The calculated maximum atomic spin moment and gap between filled and empty levels of a set of point defects in crystals that contain oxygen

Here are 14 point defects in crystals that contain oxygen, each with its maximum atomic spin moment and gap between filled and empty levels as calculated using PBE in CP2K. The structures used here come from an earlier relaxation with PBEsol, a different method from the one used for the values.

| crystal | crystal structure | defect | max. spin moment of an atom (μB) | gap between filled and empty levels (eV) |
|---|---|---|---|---|
| AlFeBi2O6 | R3 | Sc-doped, cell of 40 atoms | 4.140 | 1.13 |
| YInO3 | R3c | 12.5% Ce | 1.034 | 1.53 |
| HfTiO4 | Pmn2_1 | N-doped, cell of 24 atoms | 0.814 | 0.74 |
| BaSrTi2O6 | Amm2 | N-doped, cell of 30 atoms | 0.804 | 0.62 |
| Ba2ScCuO4 | P4/mmm | Sc interstitial, cell of 33 atoms | 0.738 | 0.79 |
| Y2TeO6 | R-3 | Y vacancy, cell of 35 atoms | 0.611 | 0.32 |
| In2CdO4 | spinel | Cd vacancy, cell of 27 atoms | 0.505 | 0.02 |
| AlGaIn2O6 | Cm | Cd-doped, cell of 30 atoms | 0.330 | 0.09 |
| ZnCdO2 | R3m | Ag-doped, cell of 28 atoms | 0.246 | 0.00 |
| AlGaO3 | R32 | F interstitial, cell of 41 atoms | 0.243 | 0.00 |
| Sc2TaNbO8 | P2 | Cd-doped, cell of 24 atoms | 0.200 | 0.00 |
| KClO3 | R3m | Sr-doped, cell of 35 atoms | 0.194 | 0.00 |
| SrTiO3 | R3m | Sr vacancy, cell of 34 atoms | 0.129 | 0.00 |
| WMoO6 | P4mm | W vacancy, cell of 31 atoms | 0.002 | 0.00 |

No crystal in the table has a maximum atomic spin moment above that of Sc-doped AlFeBi2O6, which comes to 4.140 μB, and none falls below that of the W vacancy in WMoO6, at 0.002 μB. The maximum atomic spin moment and the gap between filled and empty levels move together for most of these crystals, a larger maximum atomic spin moment generally coming with a larger gap between filled and empty levels. One pair that breaks the pattern is Sc-doped AlFeBi2O6 and YInO3 with 12.5% Ce. Although Sc-doped AlFeBi2O6 has a larger maximum atomic spin moment (4.140 μB, compared with 1.034 μB for YInO3 with 12.5% Ce), its gap between filled and empty levels is smaller (1.13 eV, compared with 1.53 eV). A mean maximum atomic spin moment of 1.571 μB for the 3 crystals that contain aluminium compares with 0.480 μB for all the others.